Density of states near the Fermi level, density, formation energy and volume per atom of crystals that contain nitrogen

The table lists 18 crystals that contain nitrogen with their density of states near the Fermi level, density, formation energy and volume per atom. We calculate all values with r2SCAN in VASP.

| crystal | structure | DOS within 0.2 eV of the Fermi level (states/eV per atom) | density (g/cm³) | formation energy (eV/atom) | volume per atom (Å³) |
|---|---|---|---|---|---|
| ZrTiNb2N4 | R3m | 0.4 | 7.3 | -1.556 | 10.8 |
| ZrHfMo2N4 | Pmm2 | 0.2 | 9.9 | -1.195 | 10.9 |
| Zr2TiNbN2 | Amm2 | 0.4 | 6.7 | -1.323 | 14.5 |
| Ta2Nb2CN3 | Cm | 0.3 | 11.5 | -1.037 | 10.9 |
| TiNb2MoN4 | P3m1 | 0.4 | 7.7 | -1.195 | 10.4 |
| HfTa3N4 | C2/m | 0.3 | 14.6 | -1.184 | 11.1 |
| Ti4Ru2CN | P-3m1 | 0.5 | 7.0 | -0.950 | 12.4 |
| Hf5C4N | R-3m | 0.1 | 12.9 | -1.388 | 12.3 |
| MgVN2 | P6_3/mmc | 0.2 | 4.7 | -1.205 | 9.1 |
| Al3SbAsN | P3m1 | 0.1 | 4.0 | -0.300 | 20.3 |
| ZrMo3N4 | P2/m | 0.4 | 8.6 | -0.783 | 10.5 |
| Ga4SbN3 | P3m1 | 0.1 | 5.9 | -0.366 | 15.5 |
| Ti2VCN2 | P3m1 | 0.4 | 5.5 | -1.476 | 9.4 |
| Pb2BrN | R-3m | 0.1 | 8.8 | -0.108 | 23.9 |
| Ta6CN2 | C2/m | 0.4 | 15.3 | -0.866 | 13.5 |
| YScGa2N4 | Cmmm | 0.1 | 5.9 | -0.969 | 11.5 |
| ZrHf4N5 | I4/mmm | 0.3 | 12.5 | -1.986 | 11.6 |
| TaNb3C2N2 | I4/mmm | 0.4 | 9.7 | -0.918 | 11.0 |

Compare the density of states near the Fermi level with the density. No clear trend links them in this set. The 4 crystals that contain tantalum have a mean density of 12.8 g/cm³. The others have a mean of 7.7 g/cm³. The density ranges from 4.0 g/cm³ for Al3SbAsN to 15.3 g/cm³ for Ta6CN2.